Table of interlayer binding energy and minimum direct gap for sheets that contain tellurium

I calculated interlayer binding energy and minimum direct gap for 11 sheets that contain tellurium with PBE+D3(BJ), using GPAW 26.7.0. The results are collected in the table below.

```
crystal                             form  binding energy of the two layers (J/m²)  minimum direct gap (eV)
BiSbTe3    parallel, Te over a deeper Te                                    0.459                     0.48
InBiTe2Se           parallel, Te over Se                                    0.411                     0.58
BiSbTe2Se           parallel, Te over Bi                                    0.365                     0.52
ZnSnTe2    turned 180°, Te over a hollow                                    0.356                     0.77
GaTe                parallel, Te over Te                                    0.185                     1.55
Bi2Te2S             parallel, Te over Te                                    0.237                     0.94
WTeSe         parallel, Se over a hollow                                    0.568                     0.86
SbAsTeSe2        turned 180°, Se over Se                                    0.237                     0.52
InTe             turned 180°, Te over Te                                    0.176                     1.31
ScSbTe2Se           parallel, Se over Sc                                    0.367                     0.49
GaInTeSe         turned 180°, Te over Se                                    0.189                     1.26
```

The largest minimum direct gap in the table belongs to GaTe (1.55 eV), the smallest to BiSbTe3 (0.48 eV). The interlayer binding energy and the minimum direct gap tend to move in opposite directions: a higher interlayer binding energy usually comes with a smaller minimum direct gap. WTeSe and BiSbTe2Se are an exception. WTeSe has the higher interlayer binding energy (0.568 J/m² against 0.365 J/m²). Yet its minimum direct gap is larger, at 0.86 eV against 0.52 eV. The 4 crystals that contain antimony have a mean minimum direct gap of 0.50 eV. The others have a mean of 1.04 eV.